Calculated outward shift of the neighbours and defect formation energy for point defects in crystals that contain sulfur

Using VASP 6.6.1 at the PBEsol level, we computed the outward shift of the neighbours and defect formation energy of 14 point defects in crystals that contain sulfur. The table collects these results.

```
crystal,crystal structure,defect,mean outward shift of neighbours (Å),defect formation energy (eV)
CdHgSeS,R3m,"S vacancy, cell of 27 atoms",-0.337,2.1
Zn3CdS4,P3m1,"S vacancy (site 1 of 4), cell of 31 atoms",-0.193,3.8
SnS2,Fd-3m,"S-on-Sn antisite, cell of 24 atoms",-0.120,3.4
Zn3Hg2Se3S2,R3m,"Se vacancy (next to 1 Hg and 3 Zn), cell of 29 atoms",-0.120,2.3
Cd6SeS5,Cm,"Cd vacancy (site 3 of 6), cell of 23 atoms",-0.115,3.8
Pb5SeS4,R-3m,"S vacancy (site 2 of 2), cell of 29 atoms",-0.071,2.1
Ge6Te3SeS2,P1,"S vacancy (site 1 of 2), cell of 23 atoms",-0.041,2.2
Cr2S3,R-3,"Cr vacancy (site 2 of 3), cell of 29 atoms",-0.006,2.4
MgTiS3,Cm,"Ti vacancy (site 1 of 2), cell of 29 atoms",0.015,5.4
ReMoTe2S2,Imm2,"Te vacancy (next to 1 Mo and 2 Re), cell of 23 atoms",0.042,2.4
Pb2SeS,P4/nmm,"Pb-on-Se antisite, cell of 32 atoms",0.065,2.8
HfSnTe2S2,Imma,"Sn-on-Hf antisite, cell of 24 atoms",0.086,2.8
Co2NiS4,spinel,"Ni-on-S antisite, cell of 28 atoms",0.120,3.3
GeSnSeS,R3m,"Se-on-Sn antisite, cell of 28 atoms",0.185,1.6
```

The defect formation energy does not follow the outward shift of the neighbours in any recognisable way in this set.

The defect energies are for neutral defects, with atoms exchanged with the pure elements.